The band gap and density of crystals that contain aluminium as calculated

The table below lists 10 crystals that contain aluminium together with their band gap and density, all of which were calculated with LDA in GPAW.

```
crystal,structure,band gap (eV),density (g/cm³)
AlGa2N3,I-4m2,2.55,5.2
Al2InAs2P,Imm2,1.40,4.2
Al2TeSe,P-6m2,0.68,4.0
VAlC2,P6_3mc,0.58,3.8
AlIn2As3,I-4m2,0.32,5.2
AlIn3Sb4,P-43m,0.22,5.6
LiAlAg2,Heusler,0.00,7.1
Al3CoNi2,P-3m1,0.00,6.3
Y3Al3NiPd2,P-6,0.00,6.3
MnCrAl2,Heusler,0.00,5.3
```

Of all the crystals in the table, LiAlAg2 has the highest density, at 7.1 g/cm³, whereas VAlC2 has the lowest density, at 3.8 g/cm³. As a tendency, the crystals whose band gap is larger show a lower density, even if a few do not fit. AlGa2N3 and VAlC2 run against this tendency. AlGa2N3 has the larger band gap (2.55 eV against 0.58 eV), while its density of 5.2 g/cm³ is higher than the 3.8 g/cm³ of VAlC2. It is worth remembering that LDA usually underestimates volumes slightly, so the resulting densities are slightly too high.